The following table gives calculated values of elastic constant C44, elastic constant C33 and density for 14 crystals that contain silicon. The calculations were carried out in the unnamed plane-wave code at the r2SCAN level. The mean atomic mass listed for each crystal follows from its formula alone and does not come from the calculations.

```
crystal       structure  C44 (GPa)  mean atomic mass (u)  C33 (GPa)  density (g/cm³)
Li2CdSiTe4          I-4         17                 83.10       38.2              4.4
LiAlSi           P4/nmm         22                 20.67       87.8              1.9
Au2HgSiTe4        I-42m         24                141.63       61.1              7.6
HfNbSi             P3m1         64                 99.83      242.3              8.7
Zn2SiSnP4           I-4         65                 50.18      128.1              4.0
MoSiC2             P3m1         65                 37.01      486.5              5.3
Nb2SiC           P4/mmm         84                 56.48      444.0              6.6
Ti2V2Si4As3P       I4mm         98                 47.14      315.9              5.3
CoRuSi4          P4/mmm        106                 45.39      253.8              5.5
Si3N4            P6_3/m        109                 20.04      570.4              3.2
Si7GeC8            P3m1        167                 22.83      560.6              3.6
Nb4Si2CN          P-3m1        188                 56.73      339.3              6.8
Mo2SiC            P-6m2        207                 58.00      536.8              7.7
SiC4               R-3m        264                 15.23      853.8              3.3
```

Of all the crystals listed, SiC4 shows the highest elastic constant C44 (264 GPa) and Li2CdSiTe4 the lowest (17 GPa). As a rule, though not without exceptions, the crystals with a higher elastic constant C44 are also those with a higher elastic constant C33.

One pair that departs from this trend is CoRuSi4 and MoSiC2. Although the elastic constant C44 of CoRuSi4 is higher (106 GPa compared with 65 GPa), its elastic constant C33 of 253.8 GPa is lower than the 486.5 GPa found for MoSiC2. A second departure from this tendency appears for Nb4Si2CN and Si3N4: although Nb4Si2CN has the higher elastic constant C44 (188 GPa against 109 GPa), its elastic constant C33 of 339.3 GPa is lower than the 570.4 GPa found for Si3N4.